All values below come from r2SCAN calculations in VASP 6.6.1 and give the formation energy, isotopically pure lattice thermal conductivity at 300 K and effective electron mass of 9 crystals of four elements. Not every crystal here is known to be makeable. Calculations of this kind cannot settle that, and some of the structures exist only on paper.

```
crystal     structure  formation energy (eV/atom)  lattice thermal conductivity at 300 K, single isotopes (W/(m K))  electron mass (mₑ)
Al4CdAs4Te        R3m                       -0.55                                                              12.4                0.34
SrMg2AsP         P3m1                       -1.16                                                               6.8                0.39
Li6PIO5         F-43m                       -2.32                                                               4.7                0.52
AlTlAsP           R3m                       -0.23                                                              18.6                0.05
Al4CdAs4S         R3m                       -0.68                                                              20.1                0.34
Sc2Ga3InN6      P-3m1                       -0.80                                                               6.7                0.39
Sc2Al3InN6      P-3m1                       -1.37                                                              12.6                0.51
CaAlBiO        P6_3mc                       -1.67                                                               2.7                0.22
Y3Sc2InN6       P-3m1                       -1.71                                                              10.1                0.37
```

The highest isotopically pure lattice thermal conductivity at 300 K belongs to Al4CdAs4S (20.1 W/(m K)), the lowest to CaAlBiO (2.7 W/(m K)). Across the table, isotopically pure lattice thermal conductivities at 300 K and formation energies mostly rise together. Not every pair follows the rule. The isotopically pure lattice thermal conductivity at 300 K of Sc2Al3InN6 is higher than that of Sc2Ga3InN6, 12.6 W/(m K) against 6.7 W/(m K), yet its formation energy, -1.37 eV/atom, is lower than that of Sc2Ga3InN6, -0.80 eV/atom. The 4 crystals that contain arsenic have a mean isotopically pure lattice thermal conductivity at 300 K of 14.5 W/(m K), the rest 7.4 W/(m K).